Crystals of space group Cm that contain sulfur, with mean nearest-neighbour distance and density

Calculated mean nearest-neighbour distance and density are tabulated for 13 crystals of space group Cm that contain sulfur. Calculations were done with SevenNet-0 in SevenNet. The mean atomic mass is given by the chemical formula alone and was not calculated. Calculations like these leave open whether all of the crystals can be made. Some of them are only known on paper.

```json
[
  {"crystal": "Be3HgS4", "mean nearest-neighbour distance (Å)": 2.17, "mean atomic mass (u)": 44.48, "density (g/cm³)": 4.24},
  {"crystal": "AlGaIn2S6", "mean nearest-neighbour distance (Å)": 2.41, "mean atomic mass (u)": 51.87, "density (g/cm³)": 3.93},
  {"crystal": "Li2CuTeS3I", "mean nearest-neighbour distance (Å)": 2.42, "mean atomic mass (u)": 53.51, "density (g/cm³)": 3.66},
  {"crystal": "Mg5PbSe3S3", "mean nearest-neighbour distance (Å)": 2.53, "mean atomic mass (u)": 55.15, "density (g/cm³)": 3.41},
  {"crystal": "Zn5Se2S3", "mean nearest-neighbour distance (Å)": 2.39, "mean atomic mass (u)": 58.10, "density (g/cm³)": 4.48},
  {"crystal": "Zn4TeS3", "mean nearest-neighbour distance (Å)": 2.41, "mean atomic mass (u)": 60.66, "density (g/cm³)": 4.48},
  {"crystal": "Zn4Se3S", "mean nearest-neighbour distance (Å)": 2.43, "mean atomic mass (u)": 66.31, "density (g/cm³)": 4.83},
  {"crystal": "Zn5Cd3Se3S5", "mean nearest-neighbour distance (Å)": 2.43, "mean atomic mass (u)": 66.33, "density (g/cm³)": 4.67},
  {"crystal": "Zn2TeS", "mean nearest-neighbour distance (Å)": 2.45, "mean atomic mass (u)": 72.60, "density (g/cm³)": 4.88},
  {"crystal": "Ge2TeS", "mean nearest-neighbour distance (Å)": 2.59, "mean atomic mass (u)": 76.23, "density (g/cm³)": 4.84},
  {"crystal": "In2Se2S", "mean nearest-neighbour distance (Å)": 2.57, "mean atomic mass (u)": 83.93, "density (g/cm³)": 4.59},
  {"crystal": "Cd3Se2S", "mean nearest-neighbour distance (Å)": 2.62, "mean atomic mass (u)": 87.87, "density (g/cm³)": 5.09},
  {"crystal": "Cd2TeS", "mean nearest-neighbour distance (Å)": 2.65, "mean atomic mass (u)": 96.12, "density (g/cm³)": 5.15}
]
```

The largest mean nearest-neighbour distance is found for Cd2TeS (2.65 Å), the smallest for Be3HgS4 (2.17 Å). A higher mean atomic mass mostly goes with a larger mean nearest-neighbour distance here. The trend is not followed by Zn4Se3S and Mg5PbSe3S3. The mean atomic mass of Zn4Se3S is higher (66.31 u, against 55.15 u for Mg5PbSe3S3), while the mean nearest-neighbour distance of Zn4Se3S, at 2.43 Å, is smaller than the 2.53 Å of Mg5PbSe3S3.